The table lists the cohesive energies of 11 crystals of four elements, calculated with Hartree-Fock in VASP. The geometry of each crystal was taken from a previous relaxation with r2SCAN. The mean atomic mass is simply worked out from the formula, not obtained from the calculations.

```
crystal	structure	mean atomic mass (u)	cohesive energy (eV/atom)
AlInBAs3	Cm	63	2.01
AgCSN	R3m	41	2.43
Be2AlCuS4	I-42m	30	2.95
BaBiAsO6	P312	57	1.90
InTlTeS4	I-4	82	1.27
BeAl2SiN4	I-42m	18	3.85
Ba2SiGeN4	I-4	54	2.60
BeAl2SiP4	I-42m	27	2.61
BeCdTeSe	Pmm2	82	1.89
Al2In2As3P	Amm2	67	1.98
AlInBP3	Cm	41	2.37
```

Crystals with a higher cohesive energy tend to have a lower mean atomic mass, though not without exception. Compare Ba2SiGeN4 with AlInBP3: the cohesive energy is higher for Ba2SiGeN4 (2.60 eV/atom) than for AlInBP3 (2.37 eV/atom), while the mean atomic mass of Ba2SiGeN4 (54 u) is higher than that of AlInBP3 (41 u). This is an exception to the tendency. Among the crystals, 3 contain silicon. Their mean cohesive energy is 3.02 eV/atom, while the other crystals have a mean of 2.10 eV/atom. Ba2SiGeN4 and BeAl2SiP4 have nearly the same cohesive energy (2.60 eV/atom and 2.61 eV/atom), but clearly different values of mean atomic mass: 54 u and 27 u. The highest cohesive energy belongs to BeAl2SiN4, at 3.85 eV/atom. The lowest cohesive energy belongs to InTlTeS4, at 1.27 eV/atom.